Covered here: 10 point defects in crystals that contain tellurium, each with its gap between filled and empty levels and defect formation energy as calculated by PBE+D3(BJ) in GPAW 26.7.0.

```
crystal       crystal structure                                                                       defect  gap between filled and empty levels (eV)  defect formation energy (eV)
Ga4TeSe2S                  P3m1                            Ga-on-Se antisite (site 2 of 2), cell of 32 atoms                                     0.000                         2.834
BiSb3Te6                    R3m                                   Te vacancy (site 6 of 6), cell of 29 atoms                                     0.305                         1.871
Ga4TeSeS2                  P3m1                                             H interstitial, cell of 33 atoms                                     0.000                         1.693
LaGaTe3                    P3m1                                          Te-on-Ga antisite, cell of 35 atoms                                     0.090                         1.621
Sb4Te3Se3                    Cm                            Te-on-Sb antisite (site 2 of 4), cell of 30 atoms                                     0.000                         0.975
Al4TeSeS2                  P3m1                                   Al vacancy (site 4 of 4), cell of 31 atoms                                     0.000                         0.658
Mo4Te2Se3S3                  Pm                            Te-on-Se antisite (site 3 of 3), cell of 24 atoms                                     0.501                         0.640
WMoTe2S2                  P-6m2  H interstitial, −0.75% biaxial strain in the (0001) plane, cell of 25 atoms                                     0.000                         0.188
Bi2Sb2Te3Se3                R3m                            Bi-on-Sb antisite (site 1 of 2), cell of 30 atoms                                     0.243                        -0.272
BiSb3Te4Se2                  Pm                            Bi-on-Sb antisite (site 1 of 3), cell of 30 atoms                                     0.063                        -0.273
```

No clear relation between defect formation energy and gap between filled and empty levels appears in this table. Neutral defects only, with energies for atoms exchanged with the pure elements.